### The density, formation energy and mean nearest-neighbour distance of crystals of space group Pm that contain silicon

The following table lists 9 crystals of space group Pm that contain silicon together with their density, formation energy and mean nearest-neighbour distance, values that were obtained from MACE-MPA-0 calculations carried out in MACE 0.3.16. The mean atomic mass requires no calculation, since it is fixed by the chemical formula alone.

```
crystal	density (g/cm³)	formation energy (eV/atom)	mean nearest-neighbour distance (Å)	mean atomic mass (u)
Zr3Si2GeN8	4.367	-0.953	1.8626	36.75
CoNi6PtSi8	6.936	-0.532	2.2969	51.93
CoNiPd2Si4	6.902	-0.512	2.3349	55.35
Ti3NiSi4	4.663	-0.583	2.4228	39.33
PdPt5Si5Ge	12.186	-0.550	2.4419	107.91
Ti7NiSi8	4.446	-0.668	2.4449	38.65
ZrPt3Si2Ge2	10.667	-0.532	2.5147	109.74
Zr4HfTi3Si8	5.729	-0.849	2.5369	56.98
Zr2Pt2Si3Ge	9.130	-0.644	2.5513	91.19
```

Within this set, PdPt5Si5Ge has the highest density, at 12.186 g/cm³, whereas Zr3Si2GeN8 has the lowest density, at 4.367 g/cm³. As a rough tendency, rather than a strict rule, the mean atomic mass is higher for those crystals whose density is higher. The comparison between CoNi6PtSi8 and Zr4HfTi3Si8 does not fit this picture. The density of CoNi6PtSi8 is 6.936 g/cm³, higher than the 5.729 g/cm³ of Zr4HfTi3Si8, but the mean atomic mass of CoNi6PtSi8 is lower, at 51.93 u compared with 56.98 u. The atoms of Zr4HfTi3Si8 are heavier than those of CoNi6PtSi8, yet Zr4HfTi3Si8 is the less dense of the two. The explanation lies in the volume per atom, which amounts to 16.514 Å³ in Zr4HfTi3Si8 as against 12.432 Å³ in CoNi6PtSi8. The 4 crystals that contain platinum have a mean density of 9.730 g/cm³, while the remaining ones have a mean of 5.221 g/cm³. Calculations like these leave open whether all of the crystals can be produced, and a number of them have so far existed only on paper.